For 11 crystals of two elements, the Fermi velocity, Debye temperature, Young's modulus and elastic constant C11 were calculated with AM05 using Quantum ESPRESSO. The values are given below.

| crystal | structure | mean Fermi velocity (×10⁵ m/s) | elastic Debye temperature (K) | Young's modulus (GPa) | C11 (GPa) |
|---|---|---|---|---|---|
| HfN | rock salt | 10.9 | 509.80 | 425 | 650.3 |
| LiPt | CsCl type | 10.6 | 291.43 | 146 | 169.7 |
| ZrN | rock salt | 10.3 | 673.76 | 399 | 585.8 |
| Ir2P | antifluorite | 10.0 | 350.47 | 282 | 640.8 |
| Ir2Sb | antifluorite | 10.0 | 269.25 | 188 | 326.2 |
| TaC | rock salt | 9.7 | 592.93 | 573 | 791.5 |
| ScS | rock salt | 7.6 | 506.97 | 148 | 267.2 |
| ScSb | rock salt | 6.9 | 292.09 | 95 | 169.5 |
| ScSe | rock salt | 6.7 | 352.51 | 111 | 221.1 |
| AlRu | CsCl type | 5.7 | 538.28 | 303 | 342.9 |
| VC | rock salt | 4.9 | 992.39 | 562 | 716.8 |

- Young's modulus and Debye temperature follow each other loosely: the crystals with a higher Young's modulus are mostly those with a higher Debye temperature.
- An exception is found for Ir2Sb and ScSe: Ir2Sb has the higher Young's modulus of the two (188 GPa against 111 GPa), yet its Debye temperature is lower (269.25 K against 352.51 K).
- The Debye temperature of TaC (592.93 K) and that of VC (992.39 K) differ clearly, even though their Young's modulus is almost the same (573 GPa and 562 GPa).
- The mean Debye temperature is 560.06 K for the 7 crystals that have the rock-salt structure and 362.36 K for all others in the table.